For 10 crystals of space group R-3m, the elastic constant C12, elastic constant C13 and minimum optical phonon frequency were calculated with MACE-MPA-0 using MACE 0.3.16 and are given below.

| crystal | C12 (GPa) | C13 (GPa) | min. optical phonon at Γ (cm⁻¹) |
|---|---|---|---|
| Sn2Te3S | 20.6 | 15.2 | 31 |
| KDyTe2 | 15.7 | 18.1 | 78 |
| Al4Ge | 51.2 | 33.1 | -43 |
| Ba2HgB2O6 | 135.0 | 47.8 | 55 |
| Mg2ZnCu3 | 51.1 | 49.1 | 86 |
| Al2Ni3Cu3 | 115.0 | 69.5 | 97 |
| Ta2Al3Cu | 113.2 | 105.0 | 87 |
| Co2Ni3Si10 | 139.3 | 125.5 | 63 |
| TaNbGa2Fe4 | 152.5 | 128.8 | 119 |
| NbW4 | 249.9 | 268.6 | 155 |

NbW4 shows the highest minimum optical phonon frequency in the table, 155 cm⁻¹, while Al4Ge shows the lowest, -43 cm⁻¹. In general, the minimum optical phonon frequency is higher where the elastic constant C13 is higher. Ba2HgB2O6 does not follow this tendency: its elastic constant C13 is higher than that of KDyTe2 (47.8 GPa compared with 18.1 GPa), yet its minimum optical phonon frequency is lower (55 cm⁻¹ compared with 78 cm⁻¹).

Negative entries in the phonon table denote imaginary frequencies. Their presence indicates that the structure is not stable in this form.